# Calculated band gap and effective hole mass of crystals that contain oxygen

The table below lists the band gap and effective hole mass of 12 crystals that contain oxygen, which I calculated with r2SCAN+rVV10 in VASP. The crystal structures had been relaxed with PBEsol before these calculations.

| crystal | band gap (eV) | hole mass (mₑ) |
|---|---|---|
| LaScO3 (P3m1) | 3.99 | 2.0 |
| Sc3PO7 (R3m) | 5.32 | 2.9 |
| Hf3GeO8 (Immm) | 2.82 | 1.8 |
| Zr2HfSiO8 (Pmm2) | 2.42 | 1.4 |
| LuAsO4 (I4_1/amd) | 4.38 | 2.6 |
| ZrHf2SnO8 (Pmmm) | 3.06 | 1.8 |
| WMoO6 (P2_1) | 1.56 | 1.7 |
| LaLuMgO4 (I4mm) | 3.35 | 2.5 |
| ZnIn2GeO6 (I4/m) | 0.49 | 1.0 |
| YV2InO8 (I-4) | 2.42 | 2.3 |
| V2CdO6 (C2/m) | 2.44 | 1.1 |
| MnWO4 (P2/c) | 1.15 | 1.0 |

In general, the effective hole mass is larger where the band gap is larger, though not in every case. The tendency does not hold for Hf3GeO8 and YV2InO8. The band gap of Hf3GeO8 is larger (2.82 eV, against 2.42 eV for YV2InO8). Its effective hole mass is smaller (1.8 mₑ, against 2.3 mₑ). Although their band gaps are almost equal, at 2.42 eV for YV2InO8 and 2.44 eV for V2CdO6, the effective hole mass differs clearly: 2.3 mₑ against 1.1 mₑ. I obtain the largest band gap for Sc3PO7, with 5.32 eV, and the smallest for ZnIn2GeO6, with 0.49 eV.